### Computed net spin moments per atom of crystals that contain palladium

The table lists the net spin moments per atom of 16 crystals that contain palladium, calculated with PBE in SIESTA 5.4.2. The calculations start from structures already relaxed with PBEsol. We obtain the mean atomic mass from the formula, not from the calculations.

```
crystal,structure,mean atomic mass (u),net moment per atom (μB)
Co4PdPt2Ir,P2/c,115.6,1.1
Ni5Pd,C2/m,66.6,0.6
Co2Ag5Pd2Sn3,P3m1,102.2,0.3
CoNi2PdPt,Pc,95.6,0.7
Mn2ZnPd,P4/mmm,70.4,0.0
Ni2Pd,Immm,74.6,0.6
Ni2Pd,I4/mmm,74.6,0.6
MnCoNi5Pd,P4/mmm,64.2,1.1
FeCoPd2,Heusler,81.9,1.4
NiPd,P4mm,82.6,0.5
MnPd2,Pnma,89.3,0.0
CoAg5Pd3Sn3,P3m1,106.1,0.2
FePd3,Cu3Au type,93.8,1.1
ZnFe2Pd,P4/mmm,70.9,0.0
Mn3FeNiPd3,Imm2,74.8,2.0
FeCoPdIr,Pmmm,103.4,1.3
```

- The mean atomic mass barely separates Co2Ag5Pd2Sn3 (102.2 u) from FeCoPdIr (103.4 u), while the net spin moment per atom does: 0.3 μB against 1.3 μB.
- The table reveals no clear link between the mean atomic mass and the net spin moment per atom.
- Averaged over the 5 crystals that contain iron, the net spin moment per atom is 1.2 μB. The remaining crystals average 0.5 μB.